We calculated the Poisson's ratio, shear modulus, elastic constant C12 and longitudinal speed of sound of 17 crystals that contain selenium with PBEsol in VASP, and the results are listed below.

| crystal | structure | Poisson's ratio | shear modulus (GPa) | C12 (GPa) | longitudinal speed of sound (km/s) |
|---|---|---|---|---|---|
| Cs4SeS4 | P-43m | 0.29 | 7 | 8.25 | 2.50 |
| MgCdTeSe | P3m1 | 0.37 | 13 | 35.96 | 3.60 |
| Cd2TeSe | P3m1 | 0.36 | 14 | 38.25 | 3.35 |
| MgCuSe2 | P-6m2 | 0.40 | 14 | 71.62 | 4.18 |
| Hg2SeS | P6_3mc | 0.38 | 15 | 47.83 | 3.09 |
| MgSe | R3m | 0.36 | 15 | 40.76 | 4.55 |
| Mg4Se3S | P3m1 | 0.36 | 15 | 42.89 | 4.83 |
| Cd3Hg3SeS5 | P3m1 | 0.38 | 16 | 51.47 | 3.55 |
| RbBiSe2 | R-3m | 0.26 | 20 | 17.90 | 3.21 |
| NaSbSe2 | R-3m | 0.26 | 23 | 23.56 | 3.77 |
| MgZn3Se4 | P3m1 | 0.33 | 23 | 46.28 | 4.37 |
| Al2CuSe4 | spinel | 0.35 | 25 | 63.98 | 4.69 |
| CdPbSeS | R3m | 0.33 | 26 | 49.89 | 3.67 |
| Pb5Se3S2 | I4/mmm | 0.27 | 31 | 58.86 | 3.47 |
| Be3HgSe2S2 | P3m1 | 0.27 | 40 | 45.96 | 4.97 |
| Mg3Zn2Se5 | I4/mmm | 0.24 | 44 | 40.52 | 5.03 |
| Ge3SeS2 | P-3m1 | 0.20 | 52 | 28.66 | 5.26 |

On the whole, crystals with a higher shear modulus have a lower Poisson's ratio, though not every pair follows this. Not all crystals follow this pattern. The shear modulus is higher for Cd3Hg3SeS5 (16 GPa) than for Cs4SeS4 (7 GPa), whereas the Poisson's ratio of Cd3Hg3SeS5 (0.38) is higher than that of Cs4SeS4 (0.29). Of all the crystals in the table, MgCuSe2 has the highest Poisson's ratio at 0.40, while Ge3SeS2 has the lowest Poisson's ratio at 0.20.